# Table of maximum atomic spin moments for crystals that contain titanium

11 crystals that contain titanium with their maximum atomic spin moments, calculated with r2SCAN in VASP. Prior structure relaxation: PBE. The mean atomic mass is not calculated but taken from the formula.

| crystal | max. spin moment of an atom (μB) | mean atomic mass (u) |
|---|---|---|
| TiRuO4 (Cmmm) | 1.51 | 35.49 |
| TiTaO4 (Cmc2_1) | 0.88 | 48.80 |
| TiVO4 (Cm) | 1.04 | 27.13 |
| LuScTi2O6 (P-3m1) | 0.26 | 41.17 |
| Ti2TaVO8 (Immm) | 1.72 | 37.97 |
| TiSi2 (fluorite) | 0.58 | 34.68 |
| ZrTiCrN3 (P3m1) | 2.57 | 38.85 |
| Ti2Mo2CN3 (P3m1) | 0.61 | 42.71 |
| TiNbV2O8 (Pm) | 1.43 | 30.89 |
| TiAl4W (F222) | 0.87 | 56.61 |
| CaLiTiH6 (F-43m) | 0.73 | 11.21 |

Maximum atomic spin moment is largest for ZrTiCrN3 (2.57 μB) and smallest for LuScTi2O6 (0.26 μB). Mean atomic mass shows no clear dependence on maximum atomic spin moment among these crystals.